## Calculated minimum direct gaps of crystals of space group Pmm2

I've put the minimum direct gaps of 6 crystals of space group Pmm2 into the table below. The figures come from optB86b-vdW calculations run in VASP 6.6.1. Bear in mind that the structures were relaxed with a different method, rVV10, before these runs. Just to be clear, the mean atomic masses are not computed results but are simply derived from the formulae.

| crystal | mean atomic mass (u) | minimum direct gap (eV) |
|---|---|---|
| WMo3Te8 | 124 | 0.84 |
| Ca2NbBiO6 | 48 | 1.99 |
| Sr2NbBiO6 | 57 | 2.19 |
| NbSn2BiO6 | 64 | 1.78 |
| Ba2NbBiO6 | 67 | 2.31 |
| GaB3P2N2 | 24 | 1.45 |

The minimum direct gap and the mean atomic mass seem to vary quite independently of each other in these crystals. The minimum direct gap increases consistently along Ca2NbBiO6 1.99 eV, Sr2NbBiO6 2.19 eV, Ba2NbBiO6 2.31 eV, in which one element is exchanged for the one below it in the same group.